# Crystals that contain hafnium: longitudinal speed of sound, volume per atom and elastic constant C12

This entry covers 10 crystals that contain hafnium. Their longitudinal speed of sound, volume per atom and elastic constant C12 were calculated with PET-OMAD-S, using UPET.

| crystal | structure | longitudinal speed of sound (km/s) | volume per atom (Å³) | C12 (GPa) |
|---|---|---|---|---|
| Hf2AlC | R-3m | 4.8 | 16.29 | 62.35 |
| ZrHfBe10 | P6/mmm | 7.1 | 10.15 | 85.94 |
| Hf2TiN3 | P-3m1 | 6.2 | 10.71 | 126.17 |
| HfRh3 | Cu3Au type | 5.2 | 14.72 | 175.59 |
| HfNbC2 | P4/mmm | 6.6 | 11.57 | 203.29 |
| HfTa2C3 | I4/mmm | 5.9 | 11.31 | 246.57 |
| HfTiGe2 | R-3m | 4.6 | 17.98 | 65.64 |
| Zr3Hf3RuN7 | I4mm | 6.5 | 11.35 | 210.20 |
| HfGaHg | P-6m2 | 3.6 | 18.57 | 112.05 |
| HfSO | P2_13 | 5.1 | 14.89 | 106.85 |

Of all entries, ZrHfBe10 shows the highest longitudinal speed of sound (7.1 km/s). The lowest longitudinal speed of sound belongs to HfGaHg (3.6 km/s). Crystals with a higher longitudinal speed of sound mostly have a smaller volume per atom. The tendency has exceptions. Compare HfNbC2 with Hf2TiN3. The longitudinal speed of sound of HfNbC2 is higher, at 6.6 km/s versus 6.2 km/s. Its volume per atom, at 11.57 Å³ versus 10.71 Å³, is larger all the same.